### The densities of states near the Fermi level of crystals of four elements

For 9 crystals of four elements, we calculated the densities of states near the Fermi level with PBE, using GPAW. The results are collected in the table below. All structures were taken from an earlier relaxation with PBEsol. The mean atomic mass needs no calculation beyond the formula of each crystal.

| crystal | structure | mean atomic mass (u) | DOS within 0.2 eV of the Fermi level (states/eV per atom) |
|---|---|---|---|
| CoPt3Si2Ge2 | Pm | 105.7 | 0.291 |
| CeIn3Cd2Rh | P-4m2 | 116.0 | 1.259 |
| Li2PbBiSb | P4mm | 110.4 | 0.430 |
| In2W2BC | Amm2 | 103.4 | 0.467 |
| NiPd2PtSi4 | Pm | 72.4 | 0.294 |
| CsLaSn2S6 | P4/mmm | 70.2 | 0.167 |
| Ga3BSbP3 | P3m1 | 54.3 | 0.149 |
| CuAgPdSn | Pmm2 | 99.1 | 0.323 |
| Al4NiCuW2 | P4/mmm | 74.7 | 0.831 |

Broadly, where the density of states near the Fermi level is higher, the mean atomic mass is higher too. One exception is given by Al4NiCuW2 and CoPt3Si2Ge2: the density of states near the Fermi level is higher for Al4NiCuW2 (0.831 states/eV per atom) than for CoPt3Si2Ge2 (0.291 states/eV per atom), while the mean atomic mass is lower for Al4NiCuW2 (74.7 u) than for CoPt3Si2Ge2 (105.7 u). The density of states near the Fermi level is highest for CeIn3Cd2Rh (1.259 states/eV per atom) and lowest for Ga3BSbP3 (0.149 states/eV per atom).